Here are 10 point defects in crystals that contain tantalum. The columns show maximum shift of a host atom, outward shift of the neighbours and defect formation energy. These are calculated values. The method is SevenNet-0, and the program is SevenNet.

```
crystal    crystal structure                                      defect  max. shift of a host atom (Å)  mean outward shift of neighbours (Å)  defect formation energy (eV)
MgTa2O6               Pmn2_1                Ta vacancy, cell of 35 atoms                            1.0                                 0.190                        16.491
YTaO4                   P2/c   O vacancy (3-fold site), cell of 23 atoms                            0.1                                 0.023                         6.944
MgHfTa2O8                 C2   O vacancy (site 2 of 4), cell of 23 atoms                            0.3                                 0.020                         6.159
Ba2TaBiO6               I4/m   O vacancy (5-fold site), cell of 29 atoms                            0.4                                 0.095                         4.977
Ta2Nb4C3                C2/m  Nb vacancy (site 2 of 2), cell of 26 atoms                            0.1                                 0.053                         3.734
TaNb6P7                P-6m2   P vacancy (site 4 of 4), cell of 41 atoms                            0.0                                 0.004                         2.791
ScZrTaO6              P4_2nm         Sc-on-Zr antisite, cell of 36 atoms                            0.1                                 0.009                         1.262
TaNbO5                Pmc2_1         Nb-on-Ta antisite, cell of 28 atoms                            0.0                                 0.014                         1.030
TaMoN2                 P-3m1                Ta vacancy, cell of 35 atoms                            0.1                                 0.037                         0.864
TaNb2C3                P-3m1         Nb-on-Ta antisite, cell of 24 atoms                            0.0                                 0.017                         0.270
```

There is a trend here. Where the maximum shift of a host atom is larger, the outward shift of the neighbours is mostly larger as well. An exception is the O vacancy in MgHfTa2O8 compared with the Nb vacancy in Ta2Nb4C3. Its maximum shift of a host atom is larger: 0.3 Å versus 0.1 Å. Its outward shift of the neighbours is smaller: 0.020 Å versus 0.053 Å. The same kind of exception appears with the Sc-on-Zr antisite in ScZrTaO6 and the Nb-on-Ta antisite in TaNb2C3. The Sc-on-Zr antisite in ScZrTaO6 has the larger maximum shift of a host atom of the two. It has 0.1 Å, and the Nb-on-Ta antisite in TaNb2C3 has 0.0 Å. The outward shift of the neighbours of the Sc-on-Zr antisite in ScZrTaO6 is nonetheless smaller. The Sc-on-Zr antisite in ScZrTaO6 has 0.009 Å, and the Nb-on-Ta antisite in TaNb2C3 has 0.017 Å. Among these crystals, the Ta vacancy in MgTa2O6 has the largest outward shift of the neighbours. The P vacancy in TaNb6P7 has the smallest one. The defects are neutral. Their energies refer to atoms exchanged with the pure elements.